**Data for crystals that contain sulfur: mean nearest-neighbour distance, effective electron mass and density**

For 13 crystals that contain sulfur, the mean nearest-neighbour distance, effective electron mass and density were calculated with PBEsol, using SIESTA. The values are given in the table below.

```
crystal             mean nearest-neighbour distance (Å)  electron mass (mₑ)  density (g/cm³)
CuCSN (P6_3mc)                                    1.485               0.776            2.984
Li3PS4 (Pmn2_1)                                   2.189               0.807            1.912
YPS4 (I-4)                                        2.191               1.549            3.130
BiPS4 (I-4)                                       2.207               0.557            4.410
Zn6SeS5 (P3m1)                                    2.342               0.161            4.344
GaCd2AgS4 (Pmn2_1)                                2.386               0.132            4.742
ZnCdSeS (P-4m2)                                   2.446               0.106            5.034
Zn3Hg3Se2S4 (P3m1)                                2.447               0.053            6.272
ZnPbS2 (P-4m2)                                    2.493               0.343            5.279
MgCd3SeS3 (R3m)                                   2.493               0.151            4.490
CdS (wurtzite)                                    2.528               0.126            4.815
Na5LiS3 (Imm2)                                    2.708               0.300            1.828
Ba3SeS2 (P-6m2)                                   3.193               0.581            4.631
```

- The effective electron mass ranges from 0.053 mₑ for Zn3Hg3Se2S4 to 1.549 mₑ for YPS4.
- Crystals with a larger effective electron mass mostly have a lower density.
- YPS4 and Na5LiS3 run against this tendency. Although YPS4 has the larger effective electron mass (1.549 mₑ, compared with 0.300 mₑ for Na5LiS3), its density of 3.130 g/cm³ is higher than the 1.828 g/cm³ of Na5LiS3.

It cannot be concluded from these calculations that all of the crystals listed can be made, since some exist only on paper.